# Computed minimum direct gaps of selected crystals of space group P4/mmm that contain oxygen

The following minimum direct gaps of 7 crystals of space group P4/mmm that contain oxygen come from calculations I ran in Quantum ESPRESSO with TPSS. The geometries come from a prior relaxation with PBEsol. Note on the table: the mean atomic mass is taken from the formula and is not a calculated quantity.

| crystal | mean atomic mass (u) | minimum direct gap (eV) |
|---|---|---|
| Ba2ZrTiO6 | 50.97 | 2.24 |
| LaYAl2O6 | 37.78 | 3.66 |
| BaCaTi2O6 | 36.91 | 2.33 |
| BaSrTi2O6 | 41.67 | 2.31 |
| SrSc2TiO6 | 32.14 | 0.36 |
| YScAl2O6 | 28.38 | 2.77 |
| SrSc2ZrO6 | 36.48 | 1.57 |

Sorting by mean atomic mass does not bring the minimum direct gap into any clear order. The minimum direct gap is largest for LaYAl2O6 and smallest for SrSc2TiO6. I find a mean minimum direct gap of 1.41 eV for the 3 crystals that contain strontium and of 2.75 eV for the remainder.